Formation energy, Poisson's ratio and minimum optical phonon frequency across crystals that contain nitrogen

For 9 crystals that contain nitrogen we have calculated the formation energy, Poisson's ratio and minimum optical phonon frequency with MACE-MPA-0, and the runs were done in MACE 0.3.16. The results are tabulated below.

```
crystal	structure	formation energy (eV/atom)	Poisson's ratio	min. optical phonon at Γ (cm⁻¹)
HfVN2	Pmmn	-1.34	0.2882	84
ScAlAsN	P3m1	-1.04	0.4016	120
Zr3N	R-3c	-0.94	0.3185	91
ScInN2	Pmn2_1	-0.80	0.3402	94
Hf3Ge3N8	Pm	-0.75	0.3079	59
Ta2Nb3C2N3	Amm2	-0.73	0.3281	61
Al2Ga3InN6	Cm	-0.72	0.2504	106
AlMoN2	Pmma	-0.59	0.2991	126
InBAsN	P3m1	-0.04	0.3398	78
```

As far as this table goes, knowing the formation energy of a crystal tells one little about its Poisson's ratio.